Crystals of space group P1: Young's modulus, Poisson's ratio and formation energy

For 9 crystals of space group P1, the table gives the Young's modulus, Poisson's ratio and formation energy as calculated in UPET 0.3.1 at the PET-OMat-S level.

```
crystal        Young's modulus (GPa)  Poisson's ratio  formation energy (eV/atom)
Al3In2BN6                     273.76           0.2500                     -0.8029
Al3Co8Si5                     271.69           0.2664                     -0.5856
Al2GaInSb4                     62.51           0.2667                     -0.1271
MgAg2HgAs2S6                   35.82           0.2817                     -0.3234
Y2Ga9InN12                    176.20           0.2940                     -0.5617
SiSn6Pb5                       35.43           0.3081                      0.1877
Si3Ge2SnPb2C4                  91.72           0.3171                      0.6314
Pt8SeS7                       130.97           0.3423                     -0.3770
ZnCd5W2N8                     105.63           0.3451                     -0.0582
```

Si3Ge2SnPb2C4 has the highest formation energy in the table, 0.6314 eV/atom, and Al3In2BN6 has the lowest formation energy, -0.8029 eV/atom. The Young's modulus and the formation energy tend to move in opposite directions: a higher Young's modulus usually comes with a lower formation energy. Si3Ge2SnPb2C4 and MgAg2HgAs2S6 run counter to this tendency. The Young's modulus of Si3Ge2SnPb2C4 (91.72 GPa) exceeds that of MgAg2HgAs2S6 (35.82 GPa), whereas the formation energy of Si3Ge2SnPb2C4 (0.6314 eV/atom) is higher than that of MgAg2HgAs2S6 (-0.3234 eV/atom). Averaged over the 3 crystals that contain silicon, the formation energy is 0.0778 eV/atom. For the rest it is -0.3750 eV/atom.